## Computed band gap, electron affinity and ionisation energy across films with (0001) faces

Using VASP and r2SCAN, we calculated the band gap, electron affinity and ionisation energy of 16 films with (0001) faces, and the table that follows lists them for each crystal. All calculations start from structures that were relaxed with PBEsol in a previous step.

| crystal | crystal structure | film | band gap (eV) | electron affinity (eV) | ionisation energy (eV) |
|---|---|---|---|---|---|
| SiO2(0001) | P3_121 | 5.4 Å | 4.145 | 4.47 | 8.62 |
| GdCl3(0001) | P6_3/m | 4.0 Å | 4.116 | 4.44 | 8.55 |
| Sc2O3(0001) | R-3c | 9.4 Å | 4.646 | 3.81 | 8.46 |
| Al2S3(0001) | R-3c | 8.2 Å | 2.885 | 4.49 | 7.37 |
| Lu2O3(0001) | P-3m1 | 16.9 Å | 4.796 | 2.16 | 6.96 |
| Si3N4(0001) | P6_3/m | 5.8 Å | 2.784 | 3.64 | 6.43 |
| Gd2O3(0001) | P-3m1 | 11.7 Å | 4.163 | 1.98 | 6.14 |
| La2O3(0001) | P-3m1 | 12.1 Å | 4.481 | 1.23 | 5.71 |
| Ge15Sb2N18(0001) | – | 8 Å, Sb at the surface | 0.868 | 4.47 | 5.33 |
| Rh2O3(0001) | R-3c | 9.2 Å | 0.716 | 4.45 | 5.16 |
| GeSn(0001) | R-3m | 14.1 Å, H-capped | 0.236 | 4.36 | 4.60 |
| Sn(0001) | P6_3/mmc | 11.4 Å, H-capped | 0.176 | 4.41 | 4.58 |
| Ge(0001) | P6_3/mmc | 13.2 Å, H-capped | 0.533 | 3.96 | 4.49 |
| CaMg2Bi2(0001) | P-3m1 | 7.6 Å | 1.251 | 2.76 | 4.01 |
| Ba9Al2GaN9(0001) | – | 8 Å, Al at the surface | 0.906 | 2.02 | 2.93 |
| Na3P(0001) | P6_3/mmc | 13.2 Å | 0.915 | 1.77 | 2.68 |

- As for the ionisation energy, the two ends of the range are marked by SiO2(0001) with 8.62 eV and by Na3P(0001) with 2.68 eV.
- If you plot the band gap against the ionisation energy, most points follow a rising trend, so a higher ionisation energy usually means a larger band gap.
- Contrary to this tendency, GeSn(0001) has a higher ionisation energy than Na3P(0001) (4.60 eV against 2.68 eV), while its band gap is smaller (0.236 eV against 0.915 eV).
- A mean ionisation energy of 6.84 eV is found for the 6 crystals that contain oxygen, against 5.10 eV for all the others.